For 8 crystals that contain caesium, band gaps were computed at the GLLB-SC level using GPAW and are summarized in the table. All structures had been relaxed with r2SCAN prior to these calculations. Mean atomic masses are derived from the formulae and do not result from the calculations.

| crystal | mean atomic mass (u) | band gap (eV) |
|---|---|---|
| Cs2TiCl6 (Fm-3m) | 58.49 | 4.0 |
| CsCu2Cl3 (Cmcm) | 61.06 | 4.6 |
| Cs2PbCl6 (Fm-3m) | 76.19 | 3.1 |
| CsSnI3 (cubic perovskite) | 126.46 | 0.8 |
| Cs2HgO2 (I4/mmm) | 99.68 | 4.5 |
| CsPbBrCl2 (P4/mmm) | 98.18 | 3.1 |
| CsI (rock salt) | 129.91 | 7.5 |
| Cs2GeCl6 (Fm-3m) | 61.24 | 4.3 |

The band gap ranges from 0.8 eV for CsSnI3 to 7.5 eV for CsI. No correlation between mean atomic mass and band gap can be identified from these values.